Values of band gap, effective electron mass and energy above the bulk for 15 sheets that contain selenium are given below. They were computed with GPAW using PBE+D3(BJ).

```
crystal               form  band gap (eV)  electron mass (mₑ)  energy above the bulk (J/m²)
SnSe2             4 layers          0.580                0.32                          0.37
Bi2Sb2Te4SeS  single layer          0.870                0.11                          0.45
GaIn5Se5S     single layer          1.665                0.19                          0.30
Ga4SeS3       single layer          2.272                0.21                          0.29
Al2SeS            3 layers          1.506                0.49                          0.29
Y2Bi2Te3Se3   single layer          1.360                0.17                          0.45
Hf2SnSe3S3        2 layers          0.348                0.37                          0.38
BiAsTeSe2         3 layers          0.409                0.10                          0.44
Ga3InSe4      single layer          1.836                0.16                          0.30
In4TeSeS2         2 layers          1.101                0.18                          0.29
Ta2Se5        single layer          0.775                0.37                          0.29
Bi2Se3        single layer          0.929                0.11                          0.41
Ga2InSe2S         2 layers          1.443                0.17                          0.30
In8Se5S3      single layer          1.748                0.21                          0.30
Al2TeSe       single layer          1.563                0.45                          0.28
```

The largest value of effective electron mass belongs to Al2SeS (0.49 mₑ), the smallest to BiAsTeSe2 (0.10 mₑ). The data show a general tendency for energy above the bulk to fall as effective electron mass rises. The tendency does not hold for Hf2SnSe3S3 compared with In4TeSeS2. Although Hf2SnSe3S3 has the larger effective electron mass (0.37 mₑ, against 0.18 mₑ for In4TeSeS2), its energy above the bulk of 0.38 J/m² is higher than the 0.29 J/m² of In4TeSeS2. Mean effective electron mass: 0.12 mₑ for the 4 crystals that contain bismuth, 0.28 mₑ for the rest.